This table collects 12 crystals that contain oxygen together with their bulk modulus, Young's modulus and band gap. The values come from calculations with LDA, run in VASP 6.6.1.

```
crystal            bulk modulus (GPa)  Young's modulus (GPa)  band gap (eV)
WO3 (ReO3 type)                   259                  341.2          0.512
HfO2 (fluorite)                   290                  333.8          3.727
Sc2AlGaO6 (P-6m2)                 216                  258.4          3.325
Ba2ZrSnO6 (Fm-3m)                 172                  254.4          4.286
MgSiO3 (C2/m)                     152                  229.3          4.678
GaInO3 (R3c)                      193                  215.5          1.917
ScInO3 (R-3)                      191                  200.4          3.402
Bi2SeO2 (I4/mmm)                   94                  101.6          0.483
Ba3SnO (Pm-3m)                     45                   71.0          0.000
CaZnO2 (P3m1)                     109                   63.0          1.639
SnSiO4 (Pc)                        35                   60.5          2.673
Cu2O (Pn-3m)                      146                   13.5          0.686
```

The Young's modulus runs from 13.5 GPa for Cu2O up to 341.2 GPa for WO3. As a general tendency, the bulk modulus is higher where the Young's modulus is higher. The trend is not followed by Ba3SnO and Cu2O. The Young's modulus of Ba3SnO is higher (71.0 GPa, against 13.5 GPa for Cu2O), while the bulk modulus of Ba3SnO, at 45 GPa, is lower than the 146 GPa of Cu2O. We find the same kind of exception for Ba2ZrSnO6 and GaInO3. With 254.4 GPa, Ba2ZrSnO6 has the higher Young's modulus, while GaInO3 has 215.5 GPa. The bulk modulus of Ba2ZrSnO6, however, is lower: 172 GPa against 193 GPa for GaInO3.